Below: substitution energy and maximum gap near the Fermi level for 10 copper-doped crystals that contain sulfur, as calculated with PBEsol in VASP 6.6.1.

| crystal | crystal structure | defect | substitution energy (eV) | max. gap near the Fermi level (eV) |
|---|---|---|---|---|
| Zn2TeS | R3m | Cu-doped, cell of 28 atoms | 0.932 | 0.432 |
| Zn5HgSe3S3 | P3m1 | Cu-doped, cell of 36 atoms | 1.435 | 0.518 |
| Zn3Cd2S5 | R3m | Cu-doped, cell of 30 atoms | 1.711 | 1.159 |
| MgZn5Se3S3 | P3m1 | Cu-doped, cell of 36 atoms | 1.535 | 1.305 |
| Zn4SeS3 | R3m | Cu-doped, cell of 32 atoms | 1.635 | 1.548 |
| Zn3SeS2 | R3 | Cu-doped, cell of 24 atoms | 1.621 | 1.610 |
| AlAgS2 | I-42d | Cu-doped, cell of 32 atoms | −0.125 | 1.703 |
| ZnS | P6_3mc | Cu-doped, +1.6% biaxial strain in the (0001) plane, cell of 32 atoms | 1.734 | 1.741 |
| Mg3CdS4 | R3m | Cu-doped, −1.5% biaxial strain in the (111) plane, cell of 32 atoms | 1.725 | 2.232 |
| Li3NbS4 | P-43m | Cu-doped, cell of 32 atoms | 1.381 | 2.240 |

Cu-doped Li3NbS4 came out with the largest maximum gap near the Fermi level (2.240 eV), while Cu-doped Zn2TeS had the smallest maximum gap near the Fermi level (0.432 eV). No clear tendency linked the substitution energy to the maximum gap near the Fermi level among these crystals. For the 7 crystals that contain zinc, the mean maximum gap near the Fermi level came to 1.188 eV. For the remaining crystals it came to 2.058 eV.

All defects were treated as neutral, and the energies refer to atoms exchanged with the pure elements.